For 12 crystals of four elements, minimum optical phonon frequency and Debye temperature were computed with SevenNet-0, using SevenNet 0.13.0, and are collected below.

| crystal | min. optical phonon at Γ (cm⁻¹) | elastic Debye temperature (K) |
|---|---|---|
| AlBAsN (P3m1) | 161 | 491 |
| Sc2TaNbO8 (P2) | 108 | 478 |
| MnFe2CoNi4 (Pmmm) | 106 | 368 |
| Al2CoCuRu2 (P4/mmm) | 105 | 370 |
| Zn4SiSnO8 (C2/m) | 75 | 468 |
| GaMo4P2C (P-3m1) | 68 | 361 |
| Zn2InAgS4 (I-42m) | 64 | 255 |
| LuGaAg2O4 (C2/m) | 61 | 288 |
| ZnPdPb2O6 (R3) | 57 | 294 |
| CaGaAsO (P6_3mc) | 47 | 299 |
| PtSnSeS3 (Ima2) | 34 | 178 |
| CuSeCN (P6_3mc) | 21 | 189 |

On the whole, Debye temperature and minimum optical phonon frequency rise together. Where the Debye temperature is higher, the minimum optical phonon frequency is mostly higher too. Compared with Zn2InAgS4, CaGaAsO has a higher Debye temperature, 299 K against 255 K, and nevertheless a lower minimum optical phonon frequency, 47 cm⁻¹ against 64 cm⁻¹. Of all entries, AlBAsN comes out with the highest Debye temperature (491 K) and PtSnSeS3 with the lowest Debye temperature (178 K).